# Crystals that contain hafnium, band gap and effective electron mass

Calculated values of the band gap and effective electron mass follow for 13 crystals that contain hafnium. The method is revTPSS, and the program is VASP. Before these calculations, the structures were relaxed with r2SCAN. Mean atomic masses are obtained from the formulas, independently of any calculation.

```
crystal,band gap (eV),electron mass (mₑ),mean atomic mass (u)
Zr2HfTiO8 (C222),3.1,0.85,44.7
SrCaHfTiO6 (F-43m),2.6,0.60,45.0
SrCaZrHfO6 (F-43m),3.6,0.49,49.3
Sr3HfTiO7 (I4mm),2.0,0.66,50.1
Sr3HfGeO7 (I4mm),2.9,0.48,52.2
Sr2HfGeO6 (Fm-3m),4.7,0.36,52.2
HfGeO4 (P-4m2),1.3,0.25,52.5
ZrHfO4 (P-4m2),4.4,0.83,55.6
ZrHfO4 (Pmmn),4.4,0.92,55.6
Hf2GeSnO8 (P2),3.4,0.48,56.4
Sr2HfSnO6 (Fm-3m),4.2,0.33,56.8
SrCaHf2O6 (P4/mmm),3.8,0.48,58.1
Ba3Hf2TiO9 (P-3m1),2.7,0.68,64.1
```

The effective electron mass ranges from 0.25 mₑ for HfGeO4 to 0.92 mₑ for ZrHfO4 (Pmmn). The effective electron mass does not follow the mean atomic mass in any evident way in this table. Averaged over the 4 crystals that contain zirconium, the effective electron mass is 0.77 mₑ. Averaged over the others, it is 0.48 mₑ.